### Table of formation energy and volume per atom for crystals of four elements

This table holds calculated values of the formation energy and volume per atom for 8 crystals of four elements. All calculations used PBEsol and were run in VASP.

```
crystal	structure	formation energy (eV/atom)	volume per atom (Å³)
ZrHfMo4N6	C2/m	-0.8675	10.6
Sc3Al3Ga2N8	Pm	-1.3262	12.0
Fe4Ni2PdPt	Pmm2	-0.0552	12.1
WMoSi3Ge	Pm	-0.4162	13.7
NaYAg5Ir5	Cmm2	0.1843	18.3
Sc9In2SnB3	P-3m1	-0.4922	19.8
ZnSiBiSb	I2_12_12_1	0.1555	28.6
ThPbI5Br	Cc	-1.2300	42.6
```

We see no clear connection between the formation energy and the volume per atom among these crystals. The largest volume per atom belongs to ThPbI5Br, at 42.6 Å³. The smallest belongs to ZrHfMo4N6, at 10.6 Å³.